## A table of refractive index and mean nearest-neighbour distance for crystals of space group Pm-3m that contain oxygen

For 6 crystals of space group Pm-3m that contain oxygen, the refractive index and mean nearest-neighbour distance were calculated with r2SCAN using the unnamed plane-wave code, and the results are given below. The mean atomic mass in the table is not a calculated result but follows directly from the formula.

```
crystal,long-wavelength refractive index,mean atomic mass (u),mean nearest-neighbour distance (Å)
Ba3SrO4,1.95,70.45,2.7310
BaSr3O4,1.90,58.02,2.6360
SrCa3O4,1.88,33.98,2.4507
Sr3CaO4,1.88,45.87,2.5409
Mg3ZnO4,1.85,25.29,2.1114
Na3ClO,1.63,24.08,2.4181
```

The refractive index and the mean atomic mass tend to rise together: a higher refractive index usually goes with a higher mean atomic mass. The refractive index of Ba3SrO4, 1.95, is the highest value in the table, and that of Na3ClO, 1.63, is the lowest.